### Longitudinal speed of sound, bulk modulus and elastic constant C11 across crystals of space group P3m1

SevenNet calculations with SevenNet-l3i5 gave the longitudinal speed of sound, bulk modulus and elastic constant C11 of the 11 crystals of space group P3m1 set out in the table.

| crystal | longitudinal speed of sound (km/s) | bulk modulus (GPa) | C11 (GPa) |
|---|---|---|---|
| NiCu2AuSn4 | 3.474 | 82 | 102.6 |
| SiSn | 4.408 | 57 | 85.8 |
| ZnSiN2 | 7.825 | 180 | 295.8 |
| In3SbAs2 | 3.523 | 43 | 67.7 |
| FeNiPt | 4.504 | 200 | 305.1 |
| Zn4SeS3 | 4.848 | 65 | 103.1 |
| GaBP2 | 6.435 | 95 | 131.6 |
| Y2Sc3AlN6 | 8.133 | 181 | 314.3 |
| MgZnSe2 | 4.194 | 49 | 71.6 |
| GaIn2Sb3 | 3.152 | 35 | 56.6 |
| Zn2SeS | 4.563 | 62 | 97.5 |

Longitudinal speed of sound runs from 3.152 km/s for GaIn2Sb3 up to 8.133 km/s for Y2Sc3AlN6. Longitudinal speed of sound and elastic constant C11 broadly go together here: a higher longitudinal speed of sound usually comes with a higher elastic constant C11. SiSn goes against this: its longitudinal speed of sound is higher than that of NiCu2AuSn4 (4.408 km/s against 3.474 km/s), yet its elastic constant C11 is lower (85.8 GPa against 102.6 GPa). With a longitudinal speed of sound of 4.504 km/s, FeNiPt is very near Zn2SeS at 4.563 km/s. The elastic constant C11 is another matter: 305.1 GPa against 97.5 GPa.